The table gives minimum direct gap, density, volume per atom and lattice parameter b of 8 crystals of space group Cmmm that contain oxygen. These are calculated values, obtained with PW91 in GPAW.

```
crystal  minimum direct gap (eV)  density (g/cm³)  volume per atom (Å³)  b (Å)
SiGeO4                      2.63             5.12                   8.9  6.199
TiSiO4                      1.11             4.13                   9.4  6.361
SnSiO4                      1.93             5.73                  10.2  6.494
TiGeO4                      1.20             4.99                  10.2  6.500
HfSiO4                      1.80             7.16                  10.5  6.581
ZrSiO4                      1.50             4.83                  10.5  6.603
HfGeO4                      1.45             7.71                  11.3  6.709
HfSnO4                      2.21             7.89                  12.7  6.893
```

Crystals with a larger volume per atom mostly have a larger lattice parameter b as well. HfSnO4 has the largest lattice parameter b in the table, at 6.893 Å. SiGeO4 has the smallest, at 6.199 Å. Moving down the group in TiSiO4 6.361 Å, ZrSiO4 6.603 Å, HfSiO4 6.581 Å, the lattice parameter b shows no steady trend. Mean lattice parameter b: 6.728 Å for the 3 crystals that contain hafnium, 6.431 Å for the rest.